# Distance to the site's neighbours, substitution energy and change in volume per atom of lithium-doped crystals

This report covers 8 lithium-doped crystals. Their distance to the site's neighbours, substitution energy and change in volume per atom were obtained from MACE-MPA-0 calculations carried out with MACE.

```
crystal,crystal structure,defect,mean distance to neighbours (Å),substitution energy (eV),change in volume (%)
AlAs,zinc blende,"Li-doped, cell of 32 atoms",2.487,1.23,1.9
SrCu2As2,I4/mmm,"Li-doped, cell of 25 atoms",2.544,-0.92,0.4
Cu2ZnSnS4,I-4,"Li-doped, cell of 32 atoms",2.383,-0.68,-0.2
In2AuSn2,C222,"Li-doped, cell of 30 atoms",2.876,0.31,-0.3
MgCuSn,half-Heusler,"Li-doped, cell of 24 atoms",2.717,0.08,-0.6
NbN,WC type,"Li-doped, cell of 36 atoms",2.260,1.21,-0.7
Pb5Te3Se2,R-3m,"Li-doped, cell of 30 atoms",3.059,-0.49,-2.0
NaHF2,R-3m,"Li-doped, cell of 32 atoms",2.173,-0.04,-3.7
```

Among these crystals, Li-doped NaHF2 has the smallest change in volume per atom, -3.7 %, while Li-doped AlAs has the largest change in volume per atom, 1.9 %. In this table the distance to the site's neighbours and the change in volume per atom show no clear relation to each other. We treat the defects as neutral, and the defect energies assume that atoms are exchanged with the pure elements.